### Table of density of states near the Fermi level and surface energy: films that contain indium

The table below lists the density of states near the Fermi level and surface energy of 8 films that contain indium, calculated at the PBE level with FLEUR.

| crystal | crystal structure | film | DOS within 0.2 eV of the Fermi level (states/eV per atom) | surface energy (J/m²) |
|---|---|---|---|---|
| InP(10-10) | NiAs type | 13.4 Å | 0.472 | 0.57 |
| LiIn2(0001) | CdI2 type | 21.7 Å | 0.408 | 0.54 |
| In2SbAs(11-20) | R-3m | 8.3 Å | 0.565 | 0.40 |
| In2Pt(111) | antifluorite | 11.2 Å | 0.509 | 0.71 |
| InAuSn(001) | C2/m | 17.4 Å | 0.432 | 0.29 |
| In3Ag2(10-10) | P-3m1 | 12.4 Å | 0.482 | 0.55 |
| LuInCu2(110) | Heusler | 7.0 Å | 0.609 | 1.21 |
| InTe(001) | rock salt | 6.3 Å | 0.391 | 0.10 |

LuInCu2(110) shows the highest density of states near the Fermi level in the table, at 0.609 states/eV per atom, whilst InTe(001) shows the lowest, at 0.391 states/eV per atom. The data suggest that the surface energy is generally higher for crystals with a higher density of states near the Fermi level. This does not hold for every pair. In2SbAs(11-20) has the higher density of states near the Fermi level (0.565 states/eV per atom against 0.472 states/eV per atom for InP(10-10)), yet its surface energy is lower: 0.40 J/m² against 0.57 J/m².